### Table of substitution energy and density of states near the Fermi level for magnesium-doped crystals

Listed here are substitution energy and density of states near the Fermi level for 8 magnesium-doped crystals. The values were obtained from calculations with r2SCAN in GPAW.

```
crystal   crystal structure                      defect  substitution energy (eV)  DOS within 0.4 eV of the Fermi level (states/eV per atom)
TiCrB4               P6/mmm  Mg-doped, cell of 24 atoms                      3.11                                                        0.3
TiWC                   P3m1  Mg-doped, cell of 27 atoms                      2.61                                                        0.4
TiSi                   Cmmm  Mg-doped, cell of 32 atoms                      1.57                                                        0.5
CaCuP              P6_3/mmc  Mg-doped, cell of 24 atoms                      1.14                                                        0.3
Li2CuP             P6_3/mmc  Mg-doped, cell of 32 atoms                      0.93                                                        0.1
Li2AgSn               F-43m  Mg-doped, cell of 32 atoms                     −0.07                                                        0.2
Nb2Cd3P4              P-43m  Mg-doped, cell of 36 atoms                     −0.94                                                        0.6
GaInTe2                R-3m  Mg-doped, cell of 28 atoms                     −1.02                                                        0.4
```

The substitution energy ranges from −1.02 eV for Mg-doped GaInTe2 to 3.11 eV for Mg-doped TiCrB4. In these data, the substitution energy gives no clear indication of the density of states near the Fermi level. Among the listed crystals, 3 contain titanium. Their mean substitution energy is 2.43 eV, compared with 0.01 eV for the rest. The defects are neutral, and their energies are given for atoms exchanged with the pure elements.